## Selected films that contain oxygen: calculated ionisation energy, minimum direct gap and electron affinity

Listed below are 12 films that contain oxygen with their ionisation energy, minimum direct gap and electron affinity. All values were computed with PBEsol using GPAW 26.7.0.

```
crystal,crystal structure,film,ionisation energy (eV),minimum direct gap (eV),electron affinity (eV)
MgGeO3(11-20),R-3,5.0 Å,6.9,2.790,4.2
ZrSiO4(100),I-4m2,7.4 Å,5.8,3.503,2.6
GeO2(100),P4_12_12,7.4 Å,7.5,2.495,5.1
MgSiO3(100),–,"10 Å, Si at the surface",6.6,3.245,3.3
TiGeO4(100),Imm2,3.7 Å,8.0,3.622,4.3
In2O3(100),C2/m,5.8 Å,6.4,0.802,5.6
SiO2(10-10),P3_221,11.4 Å,7.4,2.617,4.8
TaVO5(010),P2_1/m,5.6 Å,6.9,2.232,4.9
ZrHfO4(010),Pc,10.5 Å,7.2,3.905,3.3
CaTiO3(001),Pnma,10.7 Å,6.2,2.768,3.4
AlAgO2(11-20),R-3m,4.3 Å,5.2,1.487,3.7
Ge2SnO6(001),C2/c,10.6 Å,7.2,1.234,6.0
```

Crystals with a larger minimum direct gap tend to have a smaller electron affinity. The trend does not hold for TiGeO4(100) relative to CaTiO3(001): minimum direct gap 3.622 eV against 2.768 eV, electron affinity 4.3 eV against 3.4 eV. The crystal with the larger minimum direct gap thus has the larger electron affinity.